The table below lists the Poisson's ratio and band gap of 15 crystals of four elements, as calculated with PBE in VASP.

| crystal | Poisson's ratio | band gap (eV) |
|---|---|---|
| Cd3HgSe2S2 (Cm) | 0.356 | 0.3 |
| Mg2Cd2TeSe3 (Cm) | 0.342 | 1.0 |
| Ti4NiPt3Si4 (P-43m) | 0.304 | 0.8 |
| Al2In3BN6 (P31m) | 0.301 | 0.8 |
| MgZn2Se2S (P-3m1) | 0.282 | 0.0 |
| Al3GaIn2P6 (P31m) | 0.266 | 1.5 |
| Al4Sb2AsP (Cm) | 0.257 | 0.9 |
| Pb3TeSeS (P3m1) | 0.257 | 0.6 |
| ZnSnAsP (Cc) | 0.256 | 0.2 |
| YPbPS (P4/mmm) | 0.252 | 0.0 |
| Al2Ga2Sb3As (Pm) | 0.248 | 0.2 |
| Al2Ga2SbAs3 (Pm) | 0.245 | 0.2 |
| AlGaAsP (I2_12_12_1) | 0.243 | 1.3 |
| AlGa3SbP3 (Amm2) | 0.237 | 0.0 |
| Li2NbAsO6 (R-3) | 0.201 | 2.4 |

Among these crystals, Cd3HgSe2S2 has the highest Poisson's ratio and Li2NbAsO6 the lowest. For these crystals, knowing the band gap tells us little about the Poisson's ratio. Grouping the table, we obtain a mean Poisson's ratio of 0.309 for the 4 crystals that contain selenium and of 0.255 for all others.